Computed with LDA (SIESTA): ionisation energy, band gap and electron affinity for 16 films that contain cadmium. Geometries come from an earlier relaxation with r2SCAN.

```
crystal               crystal structure    film  ionisation energy (eV)  band gap (eV)  electron affinity (eV)
CaCd2C3N6(010)                     C2/m  10.7 Å                   5.648           2.59                     3.1
MgZnCd3Te5(11-20)                   R3m   4.5 Å                   5.660           2.36                     3.3
ZnCd4Te4Se(11-20)                   R3m   4.5 Å                   5.718           2.15                     3.6
CdHgSeS(11-20)                     P3m1   4.2 Å                   6.057           2.03                     4.0
MgZn2Cd2Te5(11-20)                  R3m   6.7 Å                   5.466           1.85                     3.6
ZnCdTe2(11-20)                     P3m1   8.8 Å                   5.601           1.83                     3.8
MgCd4Te4S(010)                       Cm   6.9 Å                   5.658           1.75                     3.9
Cd5Se2S3(100)                     I-4m2   6.3 Å                   5.917           1.60                     4.3
Cd5HgS6(010)                         Cm  12.6 Å                   5.920           1.28                     4.6
ZnCdSeS(010)                     Pmc2_1  21.1 Å                   5.872           1.24                     4.6
CdHg2Te3(11-20)                    P3m1   6.9 Å                   5.249           1.15                     4.1
Cd2Pb3Se5(010)                     C2/m   6.0 Å                   4.963           1.15                     3.8
Zn2CdHg3Se3S3(10-10)               P31m  12.4 Å                   5.709           1.13                     4.6
ZnCdO2(010)                          Cm   6.8 Å                   6.160           0.98                     5.2
CdSb(010)                          Pbca  12.4 Å                   4.611           0.47                     4.1
BaCd2As2(10-11)                   P-3m1  13.9 Å                   4.424           0.43                     4.0
```

The largest electron affinity belongs to ZnCdO2(010) (5.2 eV) and the smallest to CaCd2C3N6(010) (3.1 eV). Crystals with a larger band gap mostly have a smaller electron affinity. Compare Cd5HgS6(010) and BaCd2As2(10-11): the band gap of Cd5HgS6(010) is larger (1.28 eV against 0.43 eV), while its electron affinity is larger (4.6 eV against 4.0 eV). Averaged over the 3 crystals that contain magnesium, the electron affinity is 3.6 eV, against 4.1 eV for the rest.